This table collects calculated mean nearest-neighbour distance, density of states near the Fermi level and Fermi velocity for 6 crystals of space group P4/mmm that contain nitrogen, obtained with PBE as implemented in ABINIT.

| crystal | mean nearest-neighbour distance (Å) | DOS within 0.2 eV of the Fermi level (states/eV per atom) | mean Fermi velocity (×10⁵ m/s) |
|---|---|---|---|
| ZrHfN2 | 2.2854 | 0.31 | 10.096 |
| ZrInCN | 2.3168 | 0.21 | 7.313 |
| ZrTiN2 | 2.2224 | 0.42 | 7.206 |
| TiInCN | 2.2359 | 0.32 | 5.173 |
| ZrMoN2 | 2.2312 | 0.67 | 4.980 |
| CrInCN | 2.2561 | 0.50 | 3.766 |

Among these crystals, the largest mean nearest-neighbour distance belongs to ZrInCN, at 2.3168 Å, and the smallest to ZrTiN2, at 2.2224 Å. On the whole, the mean nearest-neighbour distance runs against the density of states near the Fermi level, with a higher density of states near the Fermi level usually accompanied by a smaller mean nearest-neighbour distance. Compared with ZrTiN2, ZrMoN2 has the higher density of states near the Fermi level (0.67 states/eV per atom against 0.42 states/eV per atom), but its mean nearest-neighbour distance, 2.2312 Å, is larger than the 2.2224 Å of ZrTiN2.